For 8 films that contain silicon, the minimum direct gap, electron affinity and ionisation energy are given in the following table. The values were obtained from calculations with PBE in GPAW 26.7.0 with local orbitals. The crystal structures used here had been relaxed beforehand with a different method, PBEsol.

| crystal | crystal structure | film | minimum direct gap (eV) | electron affinity (eV) | ionisation energy (eV) |
|---|---|---|---|---|---|
| SiGeO4(100) | Pmn2_1 | 4.2 Å | 0.328 | 6.62 | 7.0 |
| TiSi3C4(11-20) | P3m1 | 6.3 Å | 1.046 | 3.91 | 4.9 |
| SnSiO4(010) | Cmmm | 6.4 Å | 1.637 | 5.73 | 7.3 |
| Si2GeN4(010) | P2_1/m | 6.0 Å | 1.650 | 4.33 | 6.0 |
| Si2Ge3Sn(11-20) | P3m1 | 4.0 Å, H-capped | 2.148 | 2.76 | 4.9 |
| Sc2TiSiO7(010) | Cm | 4.3 Å | 3.150 | 2.17 | 5.3 |
| Si5S2O8(001) | – | 9 Å, S at the surface | 3.205 | 3.58 | 6.7 |
| SiO2(001) | – | 9 Å, O at the surface | 4.054 | 3.79 | 7.8 |

In general, the electron affinity tends to be smaller where the minimum direct gap is larger. This is a tendency, not a strict rule. Not all crystals follow the trend, as SiO2(001) and Si2Ge3Sn(11-20) show. The minimum direct gap is larger for SiO2(001) (4.054 eV versus 2.148 eV), but the electron affinity of SiO2(001), 3.79 eV, is larger than that of Si2Ge3Sn(11-20), 2.76 eV.